Notes on crystals of three elements: band gap, density and formation energy

Here are 16 crystals of three elements. For each one we give the band gap, density and formation energy, calculated with AM05 in SIESTA 5.4.2.

\begin{tabular}{lrrrr}
\hline
crystal & structure & band gap (eV) & density (g/cm³) & formation energy (eV/atom) \\
\hline
KClO3 & P2\_1/m & 5.2 & 2.276 & -0.77 \\
Mg3ZnO4 & Pm-3m & 2.3 & 4.373 & -2.43 \\
Zn2SeS & F-43m & 1.7 & 4.807 & -0.70 \\
Mg2Zn3S5 & R3m & 2.5 & 3.175 & -0.92 \\
Ti2CuS4 & spinel & 0.0 & 3.928 & -1.26 \\
Pt2SeO & P4/mmm & 0.0 & 13.162 & 0.53 \\
Ca2ZnTe3 & P6\_322 & 0.0 & 4.980 & -1.06 \\
NiCu2Sn & P2\_1/m & 0.0 & 9.441 & -0.04 \\
HfPtSi & Pnma & 0.0 & 14.095 & -1.19 \\
CuBiSe2 & R3m & 0.0 & 6.584 & -0.03 \\
K2ZnO2 & Immm & 0.7 & 3.325 & -1.21 \\
Al2NiRh & Heusler & 0.0 & 7.090 & -0.83 \\
Ni3Pb2S2 & R-3m & 0.0 & 8.923 & -0.28 \\
AlCuS2 & R3m & 0.0 & 3.462 & -0.64 \\
Cd2AsCl & R-3m & 0.0 & 5.976 & -0.34 \\
CaSbBr & Fdd2 & 0.0 & 4.348 & -0.90 \\
\hline
\end{tabular}

HfPtSi has the highest density in the table, at 14.095 g/cm³. KClO3 has the lowest density, at 2.276 g/cm³. In most cases a higher density goes with a smaller band gap. Zn2SeS and AlCuS2 break the pattern. Zn2SeS has the higher density, at 4.807 g/cm³ against 3.462 g/cm³. Its band gap, 1.7 eV, is larger than the 0.0 eV of AlCuS2. Mg3ZnO4 (4.373 g/cm³) and CaSbBr (4.348 g/cm³) are nearly level in the density. In the band gap they are clearly apart, at 2.3 eV and 0.0 eV. Among the crystals that contain zinc, 5 in all, the mean density is 4.132 g/cm³. Among the others it is 7.208 g/cm³.